The ionisation energy, electron affinity and band gap of films with (110) faces

In the table, 15 films with (110) faces appear with their ionisation energy, electron affinity and band gap. Each value was calculated with HSE06@PBE in GPAW 26.7.0. We took the crystal structures as previously relaxed with PBE.

| crystal | crystal structure | film | ionisation energy (eV) | electron affinity (eV) | band gap (eV) |
|---|---|---|---|---|---|
| In2Ge2O7(110) | C2/m | 15.9 Å | 8.79 | 5.62 | 3.13 |
| SnSe2(110) | I-42d | 22.3 Å | 6.80 | 4.83 | 1.96 |
| Ga5Sb3P2(110) | – | 11 Å, P at the surface | 5.03 | 4.39 | 0.64 |
| GaN(110) | zinc blende | 11.3 Å | 6.61 | 4.02 | 2.59 |
| CdTe(110) | zinc blende | 9.3 Å | 5.73 | 3.69 | 2.04 |
| LiInTe2(110) | I-42d | 6.9 Å | 5.97 | 3.58 | 2.38 |
| Pb3SeS2(110) | I4/mmm | 9.1 Å | 4.83 | 3.46 | 1.36 |
| HfGeTe4(110) | Cmc2_1 | 3.8 Å | 5.43 | 3.43 | 2.00 |
| BN(110) | zinc blende | 5.1 Å | 7.41 | 3.35 | 4.06 |
| HfSiO4(110) | I4_1/amd | 7.0 Å | 9.12 | 3.16 | 5.96 |
| Pb2SeS(110) | P4/mmm | 6.1 Å | 4.81 | 2.84 | 1.96 |
| HfO2(110) | I4_1/amd | 4.2 Å | 6.62 | 2.17 | 4.45 |
| ZrHfO4(110) | I4_1/a | 3.6 Å | 7.39 | 1.81 | 5.57 |
| CaO(110) | rock salt | 5.1 Å | 4.51 | 1.67 | 2.84 |
| Li2O(110) | antifluorite | 8.2 Å | 6.13 | 1.34 | 4.78 |

When the crystals were compared by ionisation energy and by band gap, a higher ionisation energy was mostly matched by a larger band gap. Comparing SnSe2(110) with CaO(110) gave a counterexample. The ionisation energy of SnSe2(110), 6.80 eV, was higher than that of CaO(110), 4.51 eV, whereas its band gap, 1.96 eV, was smaller than the 2.84 eV found for CaO(110). Another departure appeared when In2Ge2O7(110) was compared with Li2O(110). Although In2Ge2O7(110) had a higher ionisation energy (8.79 eV versus 6.13 eV), the band gap we obtained for it, 3.13 eV, was smaller than that of Li2O(110), which was 4.78 eV.